**Data brief: Fermi velocity and density of states near the Fermi level of crystals with the zinc-blende structure**

This brief covers 10 crystals with the zinc-blende structure. Their Fermi velocity and density of states near the Fermi level were calculated with PBEsol, run in FLEUR. The crystal structures had been relaxed beforehand with r2SCAN. Mean atomic masses are taken from the formulae, not from the calculations.

| crystal | mean atomic mass (u) | mean Fermi velocity (×10⁵ m/s) | DOS within 0.2 eV of the Fermi level (states/eV per atom) |
|---|---|---|---|
| PtSb | 158.4 | 8.0 | 0.696 |
| TaC | 96.5 | 6.9 | 0.365 |
| PtS | 113.6 | 6.0 | 0.902 |
| CuSe | 71.3 | 5.3 | 0.799 |
| CoN | 36.5 | 5.0 | 0.722 |
| NiN | 36.4 | 4.9 | 0.892 |
| ZnN | 39.7 | 4.6 | 0.756 |
| NbN | 53.5 | 3.7 | 0.699 |
| NaSb | 72.4 | 3.1 | 1.934 |
| MnN | 34.5 | 1.4 | 0.606 |

Values of Fermi velocity range from 1.4 ×10⁵ m/s for MnN to 8.0 ×10⁵ m/s for PtSb. As a tendency, a higher mean atomic mass goes with a higher Fermi velocity. NaSb and CoN run against this: NaSb has the higher mean atomic mass (72.4 u against 36.5 u), yet its Fermi velocity is lower, 3.1 ×10⁵ m/s against 5.0 ×10⁵ m/s. The mean Fermi velocity is 3.9 ×10⁵ m/s over the 5 crystals that contain nitrogen and 5.9 ×10⁵ m/s over the remainder.